Table of effective electron mass, volume per atom and effective hole mass for crystals of three elements

The table lists effective electron mass, volume per atom and effective hole mass for 11 crystals of three elements, all calculated with PBE in ABINIT 10.8.3.

```
crystal,electron mass (mₑ),volume per atom (Å³),hole mass (mₑ)
Ga5As4P (I-4),0.03,23.12,0.07
Al2SbP (R3m),0.15,25.24,0.22
GaB3P4 (P-43m),0.25,13.83,0.25
B2PN (P-4m2),0.29,8.76,0.28
GaAlP2 (P3m1),0.36,20.89,0.31
InAlN2 (P-4m2),0.15,13.14,0.33
InAlN2 (P3m1),0.14,13.27,0.39
ZrSn3C4 (P-43m),0.40,16.59,0.74
Na3IO (Pm-3m),0.27,21.27,1.27
Na2NiO2 (I4/mmm),2.64,19.61,2.72
SnSiO4 (C222_1),0.59,17.51,4.03
```

Sorting by effective hole mass gave no clear order in volume per atom. Of the crystals listed, 3 contain nitrogen. Their mean volume per atom was 11.72 Å³, that of the others 19.76 Å³. The largest volume per atom was found for Al2SbP, at 25.24 Å³. The smallest volume per atom was that of B2PN, at 8.76 Å³.